### Formation energy and net spin moment per atom of crystals of space group Cmmm

This table holds calculated formation energy and net spin moment per atom for 9 crystals of space group Cmmm. The method is LDA, and the program is Quantum ESPRESSO. Mean atomic mass is given for reference. It is determined by the formula, not computed.

| crystal | mean atomic mass (u) | formation energy (eV/atom) | net moment per atom (μB) |
|---|---|---|---|
| CoCu3 | 62 | 0.13 | 0.3 |
| CoNi2Cu | 60 | 0.06 | 0.6 |
| Fe3Co | 57 | 0.03 | 2.1 |
| HfV2WO8 | 49 | −2.89 | 0.3 |
| MnSnO4 | 40 | −1.91 | 0.5 |
| VMnS4 | 39 | −0.77 | 0.2 |
| TiV2WO8 | 38 | −2.81 | 0.3 |
| HfTi2VO8 | 38 | −3.35 | 0.1 |
| MnGeO4 | 32 | −1.99 | 0.5 |

Crystals with a higher mean atomic mass mostly have a higher formation energy too. VMnS4 and HfV2WO8 are one counterexample. The mean atomic mass of HfV2WO8 (49 u) is higher than that of VMnS4 (39 u), but the formation energy of HfV2WO8 (−2.89 eV/atom) is lower than that of VMnS4 (−0.77 eV/atom).

Split the table: 5 crystals contain oxygen. Their mean formation energy is −2.59 eV/atom, against −0.14 eV/atom for the rest. The formation energy ranges from −3.35 eV/atom for HfTi2VO8 up to 0.13 eV/atom for CoCu3.